## Table of mean nearest-neighbour distance, formation energy and density for crystals that contain neodymium

Here we report calculated mean nearest-neighbour distance, formation energy and density for 9 crystals that contain neodymium. All values come from MACE-MPA-0 calculations run in MACE 0.3.16.

```
crystal,structure,mean nearest-neighbour distance (Å),formation energy (eV/atom),density (g/cm³)
PaBa2NdO6,Fm-3m,2.40,-3.4008,6.715
NdRh2Si2,I4/mmm,2.57,-1.0998,7.805
NdGaO3,cubic perovskite,2.10,-2.6794,7.435
NdAlO3,R-3c,2.01,-3.4145,6.700
NdRu3Si2,P6/mmm,2.57,-0.6454,8.298
NdAu2Si2,I4/mmm,2.63,-0.6201,10.146
NdIr3B2,P6/mmm,2.36,-0.6415,14.830
LaNdZr2O7,Imma,2.18,-3.6073,6.026
LaNdO3,P3m1,2.42,-3.5510,6.842
```

On the whole, the density rises with the formation energy. PaBa2NdO6 and LaNdO3 run against this pattern. PaBa2NdO6 has the higher formation energy (-3.4008 eV/atom vs. -3.5510 eV/atom), and still its density, 6.715 g/cm³, is lower than the 6.842 g/cm³ found for LaNdO3.